Calculated density and mean nearest-neighbour distance for crystals that contain silicon

Here are 13 crystals that contain silicon with their density and mean nearest-neighbour distance. The values were calculated with r2SCAN+SOC, using the unnamed plane-wave code. The mean atomic mass is fixed by the formula, so it is not something the calculations produced.

```
crystal,structure,density (g/cm³),mean nearest-neighbour distance (Å),mean atomic mass (u)
ZnSiAsP,I2_12_12_1,4.11,2.318,49.84
Cd2SiGeAs2P2,C2,4.82,2.378,67.17
Ru2SiGe,P2_1,9.20,2.410,75.71
Pt4SiGe,P4/mmm,15.21,2.478,146.84
SiGe6Sn5,P31m,5.36,2.543,88.12
Zr4Si7Ge,Cm,5.18,2.581,52.84
TiTa3Si2,Fmm2,11.32,2.585,107.81
Ta3NbSi2,Fmm2,11.91,2.599,115.32
PdIrSi2,P4/mmm,10.85,2.599,88.70
WSiGe,I4mm,11.07,2.619,94.85
Zr4Si3Ge5,Cm,6.36,2.634,67.69
W4SiGe7,Imm2,11.85,2.648,105.99
SiSn6Pb5,P1,6.74,2.812,148.03
```

There is a tendency for a higher density to go with a higher mean atomic mass. It is a tendency, not a strict rule. The tendency does not hold for W4SiGe7 and SiSn6Pb5. Although W4SiGe7 has a higher density (11.85 g/cm³ against 6.74 g/cm³), its mean atomic mass (105.99 u) is lower than that of SiSn6Pb5 (148.03 u). It may look odd that SiSn6Pb5 is less dense than W4SiGe7 when its atoms are heavier. The explanation is that they take up more room, 36.49 Å³ per atom against 14.86 Å³. Density is mean atomic mass over volume per atom, so the extra volume more than makes up for the extra mass. The density ranges from 4.11 g/cm³ for ZnSiAsP up to 15.21 g/cm³ for Pt4SiGe.